The table below lists work function, net spin moment per atom and density of states near the Fermi level for 11 films that contain oxygen, all calculated with PBE in CP2K.

| crystal | crystal structure | film | work function (eV) | net moment per atom (μB) | DOS within 0.2 eV of the Fermi level (states/eV per atom) |
|---|---|---|---|---|---|
| PtRuO4(100) | Cmmm | 6.4 Å | 6.39 | 0.15 | 0.6 |
| V2SO3(100) | – | 9 Å, S at the surface | 5.96 | 0.34 | 0.4 |
| VO2(100) | – | 9 Å, O at the surface | 5.89 | 0.33 | 0.4 |
| VWO4(010) | Cmmm | 6.9 Å | 5.32 | 0.40 | 0.5 |
| V2SeO3(100) | – | 9 Å, Se at the surface | 5.20 | 0.36 | 0.4 |
| Cu3SeO2(101) | – | 8 Å, Se at the surface | 4.87 | 0.00 | 0.6 |
| MnZn2CdO4(110) | – | 9 Å, Mn at the surface | 4.20 | 0.61 | 0.1 |
| SrMnPbO4(001) | – | 12 Å, Pb at the surface | 4.18 | 0.43 | 0.1 |
| ZnNiO2(001) | – | 8 Å, Zn at the surface | 3.90 | 0.49 | 0.1 |
| MgNiO2(001) | – | 8 Å, Mg at the surface | 3.53 | 0.49 | 0.1 |
| MnO(110) | rock salt | 9.4 Å | 3.37 | 2.43 | 0.5 |

Sorting by net spin moment per atom mostly sorts by work function in reverse: crystals with a larger net spin moment per atom generally show a smaller work function. Compare V2SO3(100) with Cu3SeO2(101): V2SO3(100) has the larger net spin moment per atom, 0.34 μB against 0.00 μB, and still its work function is larger, 5.96 eV against 4.87 eV. For net spin moment per atom, the mean is 1.16 μB across the 3 crystals that contain manganese and 0.32 μB across the others. Of all the crystals listed, MnO(110) has the largest net spin moment per atom (2.43 μB) and Cu3SeO2(101) the smallest (0.00 μB).